For each of the 11 point defects in crystals that contain silicon below, the change in volume per atom and distance to the site's neighbours were calculated with PET-MAD-S 1.6, using UPET.

```
crystal     crystal structure                                                                 defect  change in volume (%)  mean distance to neighbours (Å)
SiSn                      R3m                                                                 20% Bi                 2.802                            2.871
Ti4Si3Ge                 P2/m                        16.7% Al, −1% biaxial strain in the (001) plane                 0.874                            2.788
HfTi2TaSi8                 Pm                                              V-doped, cell of 24 atoms                -1.094                            2.652
Si                       R-3m      Bi-doped, +1% biaxial strain in the (111) plane, cell of 32 atoms                 1.102                            2.626
SiGe5                      Cm  In-doped, +1.5% biaxial strain in the (11-20) plane, cell of 24 atoms                 1.234                            2.580
TaSiC2                   P3m1                                             As-doped, cell of 32 atoms                 2.179                            2.536
Si4Ge5Sn                I-4m2                                             Al-doped, cell of 30 atoms                 0.648                            2.464
Si3Sn                     R3m                                                               14.3% As                -1.856                            2.429
Si2Ge3C                    Cm                                             Ga-doped, cell of 36 atoms                -0.208                            2.023
Si3GeO8                  P2/m                                                                8.33% B                 1.163                            1.938
Cd4SiGeO8                P3m1                                                                6.25% F                 1.452                            1.657
```

In this table there is no clear relation between the change in volume per atom and the distance to the site's neighbours. The change in volume per atom ranges from -1.856 % for Si3Sn with 14.3% As to 2.802 % for SiSn with 20% Bi.